### Table of minimum direct gap, electron affinity and ionisation energy for films with (110) faces

Listed here are the minimum direct gap, electron affinity and ionisation energy of 15 films with (110) faces. Each value was computed with HSE06 in VASP 6.6.1. The geometries come from an earlier relaxation with PBEsol.

```
crystal           crystal structure                    film  minimum direct gap (eV)  electron affinity (eV)  ionisation energy (eV)
PbCl2(110)                 fluorite                   4.9 Å                      5.0                   2.909                    7.54
GeS2(110)                     I-42d                   5.9 Å                      3.1                   4.293                    7.35
Th5Si5S4O16(110)                  –  13 Å, S at the surface                      3.3                   3.231                    6.51
InAlN2(110)                   I-42d                   8.3 Å                      2.1                   3.922                    5.97
RbBr(110)                 CsCl type                  17.3 Å                      4.7                   1.192                    5.85
SiC(110)                zinc blende        15.4 Å, H-capped                      2.6                   3.111                    5.71
CaMgTe2(110)                      –  9 Å, Mg at the surface                      1.6                   3.959                    5.58
SiGeSn(110)                    C2/m         7.9 Å, H-capped                      2.8                   3.051                    5.33
YbH2(110)                      Pnma                   7.4 Å                      3.7                   1.633                    5.23
PbTe(110)                 rock salt                   9.2 Å                      1.4                   3.697                    5.05
PbSe(110)                 rock salt                   8.6 Å                      1.7                   3.390                    5.02
InSb(110)               zinc blende                  11.6 Å                      1.3                   3.705                    4.88
GeSn(110)               zinc blende         8.7 Å, H-capped                      1.6                   3.440                    4.83
Na2Mg2SbAs(110)                Pmma                   9.0 Å                      1.5                   2.901                    4.43
CaH2(110)                  fluorite                  17.1 Å                      1.4                   1.813                    3.25
```

Crystals with a larger minimum direct gap mostly have a higher ionisation energy too. An exception is YbH2(110). It has a larger minimum direct gap than InAlN2(110) (3.7 eV and 2.1 eV), yet a lower ionisation energy (5.23 eV and 5.97 eV). RbBr(110) against GeS2(110) is a further exception. For RbBr(110) the minimum direct gap is 4.7 eV, for GeS2(110) it is 3.1 eV, so RbBr(110) has the larger minimum direct gap. The ionisation energy of RbBr(110) is 5.85 eV, which is lower than 7.35 eV. PbCl2(110) has the largest minimum direct gap in the table, 5.0 eV. InSb(110) has the smallest minimum direct gap, 1.3 eV.